Effective hole mass and density of crystals that contain phosphorus

We calculated the effective hole mass and density of 11 crystals that contain phosphorus with MS2, running the calculations in VASP 6.6.1. The table gathers the results.

| crystal | hole mass (mₑ) | density (g/cm³) |
|---|---|---|
| GaInP2 (P-4m2) | 0.2 | 4.5 |
| In4SbP3 (P-43m) | 0.1 | 5.0 |
| CaP2C (R-3m) | 0.3 | 1.7 |
| GaAlP2 (P3m1) | 0.3 | 3.2 |
| AlInP2 (P-4m2) | 0.3 | 3.7 |
| Al3Ga2AsP4 (Imm2) | 0.3 | 3.3 |
| AlInP2 (P3m1) | 0.3 | 3.7 |
| AlBP2 (P3m1) | 0.4 | 2.6 |
| Al2AsP (R3m) | 0.3 | 3.1 |
| ScAlP2 (P3m1) | 1.9 | 2.4 |
| AlGaAsP (R3m) | 0.3 | 3.9 |

Sort the rows by density and the effective hole mass mostly drops as you go, so a higher density usually means a smaller effective hole mass. AlBP2 and CaP2C run against this tendency. AlBP2 has the higher density of the two (2.6 g/cm³ and 1.7 g/cm³), while its effective hole mass is larger (0.4 mₑ and 0.3 mₑ). For density, the table runs from 1.7 g/cm³ for CaP2C up to 5.0 g/cm³ for In4SbP3. Splitting the table helps here. Crystals that contain indium, 4 in all, average 4.2 g/cm³ in density, and the rest average 2.9 g/cm³.